Below are the densities of states near the Fermi level of 13 crystals that contain tungsten. They were calculated with LDA. The program was Quantum ESPRESSO. The structures used here were not relaxed with the same method. Their relaxation had been done with rev-vdW-DF2. Mean atomic mass comes directly from the formula. The calculations do not produce it.

| crystal | structure | DOS within 0.2 eV of the Fermi level (states/eV per atom) | mean atomic mass (u) |
|---|---|---|---|
| WPBr | P-6m2 | 0.875 | 98 |
| CrWP2Cl2 | P-6m2 | 0.821 | 61 |
| NbWP2Br2 | P-6m2 | 0.712 | 83 |
| ReWSe4 | P-6m2 | 0.629 | 114 |
| HfWTeS3 | P3m1 | 0.571 | 98 |
| TaWSe4 | P2/m | 0.499 | 113 |
| ZnWPb2O5 | P3m1 | 0.467 | 83 |
| HfWTe2S2 | P-6m2 | 0.465 | 114 |
| NbWSeS3 | P3m1 | 0.458 | 75 |
| WS2 | CdI2 type | 0.374 | 83 |
| ReWTe4 | Cm | 0.370 | 147 |
| WS2 | P6_3mc | 0.356 | 83 |
| WSnSeS3 | P3m1 | 0.276 | 80 |

In this table, the mean atomic mass and the density of states near the Fermi level show no clear relation. Consider the 3 crystals that contain phosphorus. Their density of states near the Fermi level has a mean of 0.803 states/eV per atom. The other crystals have a mean density of states near the Fermi level of 0.447 states/eV per atom. Not every crystal here has necessarily been made. The calculations cannot tell us which ones can be. Some exist only on paper.